## Calculated lattice parameter a and Young's modulus of crystals of space group R3m that contain antimony

Values of lattice parameter a and Young's modulus for 10 crystals of space group R3m that contain antimony are given below. They were calculated with CP2K 2026.2 at the PBE+D3(BJ) level.

| crystal | a (Å) | Young's modulus (GPa) |
|---|---|---|
| Cd2SbCl | 4.74 | 12 |
| AlGaIn2Sb4 | 4.50 | 60 |
| GaInSb2 | 4.50 | 60 |
| BiSb | 4.46 | 62 |
| Ga2In2Sb3As | 4.42 | 58 |
| CdSnSbP | 4.39 | 47 |
| GaInSbAs | 4.33 | 59 |
| GaInSbP | 4.24 | 77 |
| InBSbAs | 3.99 | 101 |
| AlBSbN | 3.41 | 154 |

The highest Young's modulus is found for AlBSbN, with 154 GPa. The lowest is found for Cd2SbCl, with 12 GPa. The lattice parameter a and the Young's modulus tend to move in opposite directions in this table. An exception: AlGaIn2Sb4 has a larger lattice parameter a than CdSnSbP (4.50 Å against 4.39 Å), yet its Young's modulus of 60 GPa is higher than the 47 GPa of CdSnSbP.